# Calculated density of states near the Fermi level and maximum atomic spin moment of films that contain iron

In this exercise we examine 14 films that contain iron. The table reports their density of states near the Fermi level and maximum atomic spin moment, each calculated with PBEsol as implemented in GPAW 26.7.0. The geometries were not optimized anew: they had been relaxed beforehand with PBE.

| crystal | crystal structure | film | DOS within 0.2 eV of the Fermi level (states/eV per atom) | max. spin moment of an atom (μB) |
|---|---|---|---|---|
| MgFeB4(11-20) | P6/mmm | 9.0 Å | 0.5 | 1.860 |
| YFeAsS(100) | P4/nmm | 8.9 Å | 0.5 | 2.012 |
| FeNiCuO3(001) | – | 13 Å, Cu at the surface | 0.5 | 3.686 |
| KFe2As2(101) | I4/mmm | 3.6 Å | 0.7 | 2.103 |
| FeCoB2(100) | Pmn2_1 | 4.5 Å | 0.7 | 1.801 |
| LiFeAs(100) | – | 8 Å, Li at the surface | 0.7 | 2.047 |
| FeAu4(311) | – | 12 Å, Fe at the surface | 0.8 | 3.079 |
| Fe3Co2(0001) | – | 8 Å, Co at the surface | 0.9 | 2.564 |
| Ga2FeCo3As2(001) | – | 9 Å, Fe at the surface | 0.9 | 2.254 |
| Fe3Co(010) | Cmmm | 8.1 Å | 0.9 | 2.671 |
| FeB(010) | Pnma | 4.4 Å | 0.9 | 1.594 |
| Fe3Pt2Os3(111) | – | 9 Å, Os at the surface | 1.1 | 2.418 |
| Fe3Co5W2(010) | – | 10 Å, W at the surface | 1.2 | 2.653 |
| Ta2Fe(001) | – | 10 Å, Fe at the surface | 1.6 | 1.940 |

No clear tendency links the maximum atomic spin moment with the density of states near the Fermi level in this set of crystals. Averaged over the 3 crystals that contain boron, the maximum atomic spin moment is 1.752 μB. For the remaining crystals the mean is 2.493 μB.